Listed here are 10 crystals of space group Amm2 with their band gaps. These are calculated values, obtained with WC in Elk, not measurements. The crystal structures were relaxed beforehand with r2SCAN, a different method from the one used for the values here. The mean atomic mass listed here follows from the formula alone and is not an output of the calculations.

| crystal | mean atomic mass (u) | band gap (eV) |
|---|---|---|
| TiAl2CoNi2 | 46.4 | 0.0 |
| AlB3Sb4 | 68.3 | 0.0 |
| TiTaAl3Co | 61.4 | 0.0 |
| Cd2Hg2TeSeS2 | 112.1 | 0.0 |
| PtRu2W | 145.3 | 0.0 |
| ZnCd3Te2Se2 | 102.0 | 0.3 |
| AlB3As4 | 44.9 | 0.4 |
| Cd2Pb2TeSeS2 | 113.7 | 0.7 |
| In2BrCl | 86.2 | 1.0 |
| BaTiO3 | 46.6 | 2.2 |

Sorting the table by the band gap leaves the mean atomic mass without any clear pattern.